This table gives calculated values of volume per atom and density for 14 crystals of space group Pm. The calculations were done with PBEsol in VASP. Bear in mind that the mean atomic mass needs no calculation of this kind, since it comes straight from the formula.

| crystal | mean atomic mass (u) | volume per atom (Å³) | density (g/cm³) |
|---|---|---|---|
| Rb2Se3N2O3 | 48 | 25.5 | 3.148 |
| AlGa7Sb2As6 | 76 | 24.2 | 5.182 |
| Ta4Te5Se | 144 | 22.8 | 10.482 |
| Ag5Au3Sn8 | 130 | 22.5 | 9.611 |
| K2S2ClO4F | 26 | 20.2 | 2.143 |
| Ga5Tl3C6 | 74 | 15.3 | 8.017 |
| ZrCo2NiGe4 | 70 | 14.5 | 8.003 |
| Ti3VSi3Ge | 44 | 14.4 | 5.076 |
| ZrHfNi2Si4 | 62 | 13.9 | 7.445 |
| TaNbBi2O8 | 68 | 13.9 | 8.152 |
| Cu4AgIr | 92 | 12.7 | 12.040 |
| KInH2O2 | 31 | 12.5 | 4.148 |
| RbNa3Li4O4 | 21 | 12.3 | 2.778 |
| MnFe9PdPt | 72 | 11.9 | 9.975 |

The density ranges from 2.143 g/cm³ for K2S2ClO4F up to 12.040 g/cm³ for Cu4AgIr. As a rule, crystals with a higher density also have a higher mean atomic mass, though there are exceptions. Not every pair follows this. The mean atomic mass of TaNbBi2O8 (68 u) is lower than that of AlGa7Sb2As6 (76 u), even though TaNbBi2O8 has a higher density, 8.152 g/cm³ against 5.182 g/cm³. Although the atoms in AlGa7Sb2As6 are heavier than those in TaNbBi2O8, AlGa7Sb2As6 is less dense. This is because each atom has more room, 24.2 Å³ compared with 13.9 Å³, and density is mean atomic mass divided by volume per atom. Splitting the table in two is useful here: the 5 crystals that contain oxygen average 4.074 g/cm³ in density, and the others average 8.426 g/cm³.